The table holds volume per atom and density for 7 crystals of the CdI2 type. The values come from optB88-vdW calculations run in VASP. Mean atomic mass comes from the formula alone, not from the calculations.

| crystal | volume per atom (Å³) | mean atomic mass (u) | density (g/cm³) |
|---|---|---|---|
| TaSe2 | 22.46 | 112.96 | 8.35 |
| SnS2 | 23.49 | 60.94 | 4.31 |
| SnSe2 | 26.88 | 92.22 | 5.70 |
| FeI2 | 31.20 | 103.21 | 5.49 |
| TaS2 | 19.79 | 81.69 | 6.85 |
| PtS2 | 18.95 | 86.40 | 7.57 |
| HfS2 | 22.46 | 80.87 | 5.98 |

Of all entries, FeI2 has the largest volume per atom, at 31.20 Å³, and PtS2 the smallest, at 18.95 Å³. On the whole, as density rises, volume per atom falls, with some departures.

TaSe2 and TaS2 do not fit. The density is higher for TaSe2 (8.35 g/cm³ against 6.85 g/cm³), while the volume per atom of TaSe2 is larger (22.46 Å³ against 19.79 Å³). Why is TaSe2 denser than TaS2 despite more volume per atom? Its mean atomic mass is higher (112.96 u against 81.69 u), and this accounts for the difference. The mean volume per atom is 21.17 Å³ among the 4 crystals that contain sulfur and 26.85 Å³ among the rest.